For 9 point defects in crystals that contain aluminium, the maximum atomic spin moment and maximum gap near the Fermi level were computed with SIESTA using PBEsol+D3. The values are collected in the table below. For the structures themselves, a prior relaxation with PBEsol was used.

| crystal | crystal structure | defect | max. spin moment of an atom (μB) | max. gap near the Fermi level (eV) |
|---|---|---|---|---|
| Al2Ga3InN6 | P3m1 | N vacancy (site 4 of 6), cell of 35 atoms | 0.157 | 1.110 |
| AlN | R3m | Pb-doped, +2.25% biaxial strain in the (111) plane, cell of 32 atoms | 0.186 | 2.246 |
| Al2GaN3 | Cm | Hg-doped, cell of 36 atoms | 0.234 | 2.439 |
| Al2O3 | C2/m | Ge-doped, cell of 60 atoms | 0.342 | 2.929 |
| InAlN2 | Cm | Si-doped, +1% biaxial strain in the (10-10) plane, cell of 32 atoms | 0.346 | 0.505 |
| AlGaO3 | R32 | Al vacancy, cell of 39 atoms | 0.365 | 3.727 |
| Al3GaO6 | R3 | Ga vacancy, cell of 39 atoms | 0.435 | 4.493 |
| AlGa4InN6 | Cm | N interstitial, cell of 37 atoms | 0.501 | 0.261 |
| Na2AlGaO4 | Pc | Ga vacancy, cell of 31 atoms | 0.687 | 2.924 |

In this set, knowing the maximum atomic spin moment of a crystal says little about its maximum gap near the Fermi level. The crystals Ge-doped Al2O3 and Si-doped InAlN2 have nearly the same maximum atomic spin moment (0.342 μB and 0.346 μB), yet they differ clearly in maximum gap near the Fermi level, with 2.929 eV and 0.505 eV. A mean maximum atomic spin moment of 0.457 μB holds for the 4 crystals that contain oxygen, and one of 0.285 μB for all other entries. At the upper end of the maximum atomic spin moment values stands the Ga vacancy in Na2AlGaO4 with 0.687 μB. The lower end is held by the N vacancy in Al2Ga3InN6, with 0.157 μB.